Calculations with PBEsol, performed in VASP, provide the volume per atom, density and formation energy of the 17 crystals of space group Cmce tabulated below.

| crystal | volume per atom (Å³) | density (g/cm³) | formation energy (eV/atom) |
|---|---|---|---|
| CoSi2 | 12.188 | 5.23 | -0.56 |
| Ca2RuO4 | 12.192 | 4.77 | -2.24 |
| Li3InO2 | 12.936 | 3.59 | -1.26 |
| Hf2Ni3Si4 | 13.155 | 9.05 | -0.84 |
| CoGe2 | 14.009 | 8.07 | -0.24 |
| NiGe2 | 14.691 | 7.68 | -0.24 |
| PdGe2 | 17.093 | 8.15 | -0.28 |
| La2Ni3 | 18.280 | 8.25 | -0.32 |
| LaSO | 18.846 | 5.49 | -2.73 |
| YTeO | 20.157 | 6.38 | -2.34 |
| Ag2AuPb2 | 22.209 | 12.37 | 0.06 |
| Ag2AuBi2 | 22.553 | 12.23 | 0.07 |
| Ag2Te | 22.672 | 8.38 | 0.02 |
| LaAs2 | 24.122 | 6.63 | -1.02 |
| YSn2 | 25.856 | 6.99 | -0.55 |
| LaSb2 | 29.486 | 7.18 | -0.90 |
| LaBi2 | 31.798 | 9.69 | -0.75 |

Ordering the crystals by formation energy shows that the density mostly follows. Those with a higher formation energy usually have a higher density. The trend does not hold for all pairs. The formation energy of NiGe2 is higher than that of LaBi2 (-0.24 eV/atom against -0.75 eV/atom), but its density is lower (7.68 g/cm³ against 9.69 g/cm³). Taken as a group, the 4 crystals that contain oxygen have a mean formation energy of -2.14 eV/atom, against -0.43 eV/atom for the rest of the table. The formation energy ranges from -2.73 eV/atom for LaSO to 0.07 eV/atom for Ag2AuBi2. Along the series LaAs2 -1.02 eV/atom, LaSb2 -0.90 eV/atom, LaBi2 -0.75 eV/atom, in which a single element is replaced by the next one down its group, the formation energy rises at each step.